Minimum optical phonon frequency, mean nearest-neighbour distance and bulk modulus: results for crystals of space group Cmmm that contain silicon

Calculations with SevenNet-0 in SevenNet 0.13.0 gave minimum optical phonon frequency, mean nearest-neighbour distance and bulk modulus for 14 crystals of space group Cmmm that contain silicon, as tabulated below.

```
crystal     min. optical phonon at Γ (cm⁻¹)  mean nearest-neighbour distance (Å)  bulk modulus (GPa)
SiSn2CO8                              −96.5                               1.6789               89.50
SiGeO4                                200.9                               1.8226              247.42
TiSiO4                                163.4                               1.8287              239.58
Zn2SiO4                                80.8                               1.8304              160.79
SiGe2SnO8                             154.1                               1.8784              202.40
SiGeSn2O8                             117.7                               1.8853              216.82
Co3PdSi8                              −32.0                               2.3179              150.23
Co3IrSi8                              −55.5                               2.3231              162.28
Ni3PdSi8                              −29.4                               2.3534              138.27
CoNiRu2Si4                            −42.7                               2.4848              179.42
LaNiHgSi                               52.6                               2.5606               81.27
YRu2ReSi2                              51.6                               2.5696              185.76
LaCdNiSi                               62.2                               2.5774               77.27
NbWSi4                                 91.2                               2.6607              206.71
```

Crystals with a higher bulk modulus mostly have a higher minimum optical phonon frequency as well. Co3IrSi8 and LaCdNiSi do not fit this pattern. Bulk modulus is higher for Co3IrSi8 (162.28 GPa against 77.27 GPa), while its minimum optical phonon frequency is lower (−55.5 cm⁻¹ against 62.2 cm⁻¹). The bulk modulus of Zn2SiO4 is 160.79 GPa, close to 162.28 GPa for Co3IrSi8. Their minimum optical phonon frequency values, 80.8 cm⁻¹ and −55.5 cm⁻¹, are clearly apart. Read negative frequencies in the table as imaginary modes. A structure with an imaginary mode is not stable in the form listed.